Using CP2K 2026.2, I obtained the formation energy, lattice parameter a and density of 8 crystals of space group P3m1 that contain antimony at the PBE+D4 level. These calculated values are listed in the table. Unlike the other columns, the mean atomic mass is not a result of the calculations but is fixed by the formula.

| crystal | formation energy (eV/atom) | a (Å) | mean atomic mass (u) | density (g/cm³) |
|---|---|---|---|---|
| Al2GaSb2As | -0.15 | 4.250 | 73.69 | 4.51 |
| Al2InSb2As | -0.15 | 4.349 | 81.20 | 4.65 |
| AlBSbAs | 0.09 | 3.829 | 58.62 | 4.74 |
| AlIn2Sb2P | -0.12 | 4.388 | 88.52 | 4.92 |
| AlGa2Sb3 | -0.09 | 4.332 | 88.62 | 5.07 |
| AlIn2Sb2As | -0.11 | 4.442 | 95.84 | 5.14 |
| AlIn2Sb2N | 0.06 | 4.154 | 85.69 | 5.48 |
| GaIn2Sb3 | -0.04 | 4.542 | 110.77 | 5.55 |

In this set, the density is highest for GaIn2Sb3 and lowest for Al2GaSb2As, at 5.55 g/cm³ and 4.51 g/cm³ respectively. Crystals with a higher density tend to have a higher mean atomic mass as well, although the trend is not strict.

This does not hold for AlIn2Sb2N and AlGa2Sb3. Although AlIn2Sb2N has the higher density (5.48 g/cm³ against 5.07 g/cm³), its mean atomic mass (85.69 u) is lower than that of AlGa2Sb3 (88.62 u). The volume per atom of AlGa2Sb3 is 29.1 Å³, against 26.0 Å³ for AlIn2Sb2N. This difference is why AlGa2Sb3 is the less dense crystal, even though its atoms are the heavier ones.